Calculation setup: PBE, code GPAW 26.7.0. The table gives net spin moment per atom and formation energy for 11 crystals of space group I-42m.

| crystal | net moment per atom (μB) | formation energy (eV/atom) |
|---|---|---|
| CoCu2SnS4 | 0.36 | -0.32 |
| NaMn2InSe4 | 0.00 | -0.61 |
| MnCu2SnO4 | 0.58 | -0.87 |
| GeFe2O4 | 1.14 | -1.12 |
| CrCu2SnS4 | 0.26 | -0.36 |
| CoCu2SiO4 | 0.38 | -1.16 |
| CoCu2SiTe4 | 0.32 | -0.02 |
| MnCu2SnSe4 | 0.60 | -0.32 |
| Mn2Fe2Ni7Pt5 | 1.23 | -0.21 |
| GeNi2O4 | 0.57 | -0.92 |
| LiMn2InTe4 | 0.00 | -0.38 |

There is no discernible trend of net spin moment per atom with formation energy among these entries. The 4 crystals that contain oxygen have a mean formation energy of -1.02 eV/atom, the rest a mean of -0.32 eV/atom.